Computed Young's modulus, mean nearest-neighbour distance, elastic constant C12 and elastic constant C11 for a set of crystals of three elements

This table gives calculated Young's modulus, mean nearest-neighbour distance, elastic constant C12 and elastic constant C11 for 15 crystals of three elements. The method is SevenNet-0, and the program is SevenNet.

```
crystal    structure  Young's modulus (GPa)  mean nearest-neighbour distance (Å)  C12 (GPa)  C11 (GPa)
Li3ZnSn          R3m                  24.84                                2.745       32.7       66.0
LuGaIn2       P4/mmm                  31.16                                3.170       47.3       68.2
TlAgO2          R-3m                  43.78                                2.157       57.6      104.6
NaFeSn      P6_3/mmc                  50.97                                2.856       27.6       89.5
ThPd2Ge2      I4/mmm                  54.27                                2.670       89.7      156.8
LiLaSb2       P4/nmm                  56.59                                3.002       51.1       93.8
Al2CdS4       spinel                  75.03                                2.460       75.0      103.5
TiTaMo          I4mm                  89.96                                2.771      162.3      248.2
Al2PN           P3m1                  92.53                                2.011       50.0      103.5
Mn3Al3Co2      P-6m2                 102.04                                2.393       99.8      155.1
GaBP2           P3m1                 111.00                                2.058       75.2      148.0
HfRhSi         P-62m                 120.39                                2.582      147.5      231.0
MgCoO3           R-3                 122.30                                1.890       97.1      191.5
Al2RhRu       P4/mmm                 156.60                                2.578      158.4      253.9
ZrSi2C3       P6_3mc                 180.83                                1.933      124.9      311.9
```

The elastic constant C11 ranges from 66.0 GPa for Li3ZnSn to 311.9 GPa for ZrSi2C3. In general, the elastic constant C11 is higher where the elastic constant C12 is higher, though not in every case. The tendency does not hold for TiTaMo and ZrSi2C3. The elastic constant C12 of TiTaMo is higher (162.3 GPa against 124.9 GPa), but its elastic constant C11 is lower (248.2 GPa against 311.9 GPa).